Calculations with rVV10, carried out in the unnamed code, provided the change in volume per atom, gap between filled and empty levels, distance to the site's neighbours and substitution energy of the 6 yttrium-doped crystals given in the table.

| crystal | crystal structure | defect | change in volume (%) | gap between filled and empty levels (eV) | mean distance to neighbours (Å) | substitution energy (eV) |
|---|---|---|---|---|---|---|
| ZrHf3S8 | P-3m1 | Y-doped, cell of 36 atoms | 0.497 | 0.00 | 2.7048 | 0.3 |
| Sb2Te3 | R-3m | Y-doped, cell of 35 atoms | 0.488 | 0.29 | 3.1161 | -3.0 |
| InSe | R3m | Y-doped, cell of 28 atoms | 0.822 | 0.04 | 2.8497 | -1.9 |
| ScInTe3 | Cmc2_1 | Y-doped, cell of 30 atoms | 1.431 | 0.32 | 3.1009 | -0.5 |
| ThBaBr6 | Pmma | Y-doped, cell of 32 atoms | -0.519 | 0.00 | 3.1027 | 1.9 |
| SnS2 | P6_3mc | Y-doped, cell of 24 atoms | -0.310 | 0.00 | 2.7240 | -2.7 |

The changes in volume per atom and gaps between filled and empty levels in the table are broadly correlated: crystals with a larger change in volume per atom mostly show a larger gap between filled and empty levels. An exception to this trend is Y-doped ZrHf3S8: its change in volume per atom is larger than that of Y-doped Sb2Te3 (0.497 % vs 0.488 %), yet its gap between filled and empty levels is smaller (0.00 eV vs 0.29 eV). For Y-doped ZrHf3S8 and Y-doped Sb2Te3, nearly identical changes in volume per atom (0.497 % vs 0.488 %) are accompanied by distinctly different gaps between filled and empty levels (0.00 eV vs 0.29 eV).

All defects were treated as neutral. Their energies are given for exchange of atoms with the pure elements.